# Computed gap between filled and empty levels and defect formation energy for a set of cadmium interstitials in crystals that contain oxygen

We start with 8 cadmium interstitials in crystals that contain oxygen. Their gap between filled and empty levels and defect formation energy were calculated with PBEsol in VASP, and the table shows the results.

```
crystal,crystal structure,defect,gap between filled and empty levels (eV),defect formation energy (eV)
ZnCdGe2O6,R3,"Cd interstitial, cell of 41 atoms",0.59,4.2
Mg4ZnCdO6,Cm,"Cd interstitial, cell of 37 atoms",0.94,4.0
MgZn4Cd3O8,Cm,"Cd interstitial, cell of 33 atoms",0.11,3.2
Mg2ZnCdO4,Pm,"Cd interstitial, cell of 33 atoms",0.78,3.0
CdHClO,P6_3mc,"Cd interstitial, cell of 33 atoms",0.73,2.3
ZnCdO2,P3m1,"Cd interstitial, cell of 37 atoms",0.00,1.8
Cd2SnO4,Imma,"Cd interstitial, cell of 29 atoms",0.00,1.7
CdO,wurtzite,"Cd interstitial, cell of 37 atoms",0.00,1.2
```

The 3 crystals that contain magnesium have a mean gap between filled and empty levels of 0.61 eV, while the rest average 0.26 eV. If you sort the table by gap between filled and empty levels, you will find that a larger gap between filled and empty levels generally means a higher defect formation energy. Not every pair follows this pattern. Compare the Cd interstitial in Mg2ZnCdO4 and the Cd interstitial in ZnCdGe2O6: the Cd interstitial in Mg2ZnCdO4 has the larger gap between filled and empty levels, 0.78 eV to 0.59 eV, and still its defect formation energy, 3.0 eV, is lower than the 4.2 eV of the Cd interstitial in ZnCdGe2O6.